# A table of density of states near the Fermi level, distance to the site's neighbours and change in volume per atom for lanthanum-doped crystals

The table below lists the density of states near the Fermi level, distance to the site's neighbours and change in volume per atom of 10 lanthanum-doped crystals, all calculated with r2SCAN in the unnamed code.

```
crystal,crystal structure,defect,DOS within 0.4 eV of the Fermi level (states/eV per atom),mean distance to neighbours (Å),change in volume (%)
Pa3Sb4,I-43d,"La-doped, cell of 28 atoms",2.151,3.254,1.34
AcBa3,P6_3/mmc,"La-doped, cell of 24 atoms",1.692,4.192,-2.32
SrCa5,C2/m,"La-doped, cell of 36 atoms",1.143,3.932,-0.98
YNi,Pnma,"La-doped, cell of 32 atoms",0.712,2.951,0.77
ThPt2,cubic Laves,"La-doped, cell of 24 atoms",0.683,3.274,0.03
MoN,P6_3mc,"La-doped, cell of 32 atoms",0.413,2.403,4.57
Ba3Al3Ga2,P6_3/mmc,"La-doped, cell of 32 atoms",0.396,3.538,-1.78
ThTiB4,Cmmm,"La-doped, cell of 24 atoms",0.345,2.937,0.56
CaCu2O3,Pmmn,"La-doped, cell of 48 atoms",0.308,2.452,1.59
VO2,P4_2/mnm,"La-doped, cell of 24 atoms",0.169,2.341,16.07
```

Most of the time, the crystals whose distance to the site's neighbours is larger are also the ones whose density of states near the Fermi level is higher. La-doped Ba3Al3Ga2 and La-doped YNi depart from this pattern. The distance to the site's neighbours is larger for La-doped Ba3Al3Ga2 (3.538 Å) than for La-doped YNi (2.951 Å), yet the density of states near the Fermi level of La-doped Ba3Al3Ga2, at 0.396 states/eV per atom, is lower than the 0.712 states/eV per atom found for La-doped YNi. The highest density of states near the Fermi level we found belongs to La-doped Pa3Sb4, at 2.151 states/eV per atom. The lowest belongs to La-doped VO2, at 0.169 states/eV per atom. If we only looked at the distance to the site's neighbours, La-doped Pa3Sb4 and La-doped ThPt2 would seem alike (3.254 Å and 3.274 Å), but the density of states near the Fermi level separates them clearly (2.151 states/eV per atom against 0.683 states/eV per atom).